The table below holds minimum direct gap and mean nearest-neighbour distance for 15 crystals that contain zirconium. All values were calculated with WC using Quantum ESPRESSO.

```
crystal                minimum direct gap (eV)  mean nearest-neighbour distance (Å)
ZrTeO (half-Heusler)                     0.919                               2.7352
ZrHfSe4 (P-4m2)                          0.273                               2.6668
ZrCoBi (half-Heusler)                    1.731                               2.6616
ZrHfS4 (P-4m2)                           0.784                               2.5309
Zr2SN2 (P-3m1)                           1.562                               2.2602
BaSrZr2O6 (P4/mmm)                       3.469                               2.2445
NaLaZr2O6 (P4/mmm)                       3.272                               2.2098
ZrRuN2 (R-3m)                            0.711                               2.1792
BaZr2PbO6 (Amm2)                         3.736                               2.1606
BaZr2SnO6 (Amm2)                         3.373                               2.1308
ZrO2 (P4_2/mnm)                          3.588                               2.0998
ZrHfO4 (P-4m2)                           4.340                               2.0739
ZrTiO4 (P-4m2)                           2.446                               1.9861
ZrTiO4 (I-4m2)                           2.538                               1.9810
ZrSiO4 (I4_1/amd)                        4.954                               1.7149
```

Where the minimum direct gap is larger, the mean nearest-neighbour distance is mostly smaller. BaZr2PbO6 vs ZrTiO4 (I-4m2): the minimum direct gap of BaZr2PbO6 is larger (3.736 eV vs 2.538 eV), its mean nearest-neighbour distance larger (2.1606 Å vs 1.9810 Å). Contrary to the trend.

Minimum direct gap along the group: ZrHfO4 4.340 eV, ZrHfS4 0.784 eV, ZrHfSe4 0.273 eV. Falling at every step. Range of minimum direct gap: from 0.273 eV for ZrHfSe4 to 4.954 eV for ZrSiO4.